# The Drude plasma energy and product of resistivity and mean free path of crystals of three elements

Using r2SCAN as implemented in the unnamed code, the Drude plasma energy and product of resistivity and mean free path were computed for 8 crystals of three elements. The table summarizes these values.

```
crystal      structure  Drude plasma energy (eV)  resistivity × mean free path (×10⁻¹⁶ Ω m²)
Ti2TaMo3        P4/mmm                     7.354                                         4.8
Al2CoAg        Heusler                     6.052                                         8.4
CaCu2Si2        I4/mmm                     5.904                                        12.4
TiAl2Cu         P4/mmm                     4.685                                        13.1
InAuSn    half-Heusler                     6.691                                        13.1
TiVGe           I4/mmm                     3.817                                        14.0
TiMoC           I4_1md                     2.936                                        14.5
MoSiC2             R3m                     3.001                                        20.3
```

- The largest product of resistivity and mean free path in the table belongs to MoSiC2 (20.3 ×10⁻¹⁶ Ω m²), while Ti2TaMo3 has the smallest (4.8 ×10⁻¹⁶ Ω m²).
- In general, the product of resistivity and mean free path is smaller where the Drude plasma energy is higher, with some exceptions.
- A case that does not fit is that of InAuSn and CaCu2Si2. The Drude plasma energy is 6.691 eV for InAuSn and 5.904 eV for CaCu2Si2, and the product of resistivity and mean free path is 13.1 ×10⁻¹⁶ Ω m² and 12.4 ×10⁻¹⁶ Ω m², so the crystal with the higher Drude plasma energy here has the larger product of resistivity and mean free path.